Maximum atomic spin moment and gap between filled and empty levels for a set of point defects in crystals that contain silicon

The values in the table below are the maximum atomic spin moment and gap between filled and empty levels of 11 point defects in crystals that contain silicon, calculated with TPSS using VASP 6.6.1. The geometries come from an earlier relaxation with r2SCAN, not from these calculations.

| crystal | crystal structure | defect | max. spin moment of an atom (μB) | gap between filled and empty levels (eV) |
|---|---|---|---|---|
| TiSiC2 | R3m | As-doped, cell of 48 atoms | 0.127 | 0.000 |
| HfSi5N8 | I-4 | N vacancy (next to 2 Si), cell of 27 atoms | 0.163 | 0.270 |
| Si4Ge | I-4m2 | Si vacancy (site 2 of 5), cell of 49 atoms | 0.128 | 0.000 |
| MgSiN2 | Pna2_1 | Sb-doped, cell of 32 atoms | 0.275 | 0.266 |
| SiGeO4 | Cmmm | Ta-doped, cell of 24 atoms | 0.697 | 0.196 |
| Si3SnC4 | P-43m | B-doped, cell of 32 atoms | 0.202 | 0.000 |
| MgSiAs2 | I-42d | Ge-doped, cell of 32 atoms | 0.276 | 0.291 |
| ZrSi5N8 | I-4 | N vacancy (next to 3 Si), cell of 27 atoms | 0.201 | 0.572 |
| Si3N4 | P6_3/m | Si vacancy, cell of 27 atoms | 0.677 | 0.000 |
| Si | diamond | Re-doped, cell of 32 atoms | 0.637 | 0.000 |
| SiGe5N8 | Pm | 20% Sb | 0.298 | 0.000 |

Sorting the table by maximum atomic spin moment does not bring the gap between filled and empty levels into any recognisable order. Ta-doped SiGeO4 comes out with the largest maximum atomic spin moment in the table (0.697 μB), and As-doped TiSiC2 with the smallest maximum atomic spin moment (0.127 μB). With a maximum atomic spin moment of 0.202 μB, B-doped Si3SnC4 is almost level with the N vacancy in ZrSi5N8 at 0.201 μB, but the gap between filled and empty levels is 0.000 eV for B-doped Si3SnC4 and 0.572 eV for the N vacancy in ZrSi5N8.